The table below lists the elastic constant C11 and shear modulus of 8 crystals of space group P4/m, calculated with PBEsol in the unnamed plane-wave code.

| crystal | C11 (GPa) | shear modulus (GPa) |
|---|---|---|
| Ta2In3 | 192.0 | 46.0 |
| Li2NbSbO6 | 247.1 | 98.8 |
| Li2NbBiO6 | 205.2 | 73.3 |
| Li2WGeO6 | 279.8 | 113.1 |
| Ta2Al3 | 260.0 | 83.2 |
| Ti4NbRu5 | 399.7 | 111.7 |
| Li2WPbO6 | 189.8 | 59.4 |
| Li2TaNbO6 | 248.1 | 103.0 |

The highest shear modulus in the table belongs to Li2WGeO6, with 113.1 GPa. The lowest belongs to Ta2In3, with 46.0 GPa. Crystals with a higher elastic constant C11 tend to have a higher shear modulus as well. Compare Ta2In3 and Li2WPbO6: the elastic constant C11 is 192.0 GPa for Ta2In3 and 189.8 GPa for Li2WPbO6, so Ta2In3 has the higher elastic constant C11. Its shear modulus, however, is lower: 46.0 GPa against 59.4 GPa. For the 4 entries that contain niobium, the shear modulus averages 96.7 GPa. For all other entries it averages 75.4 GPa.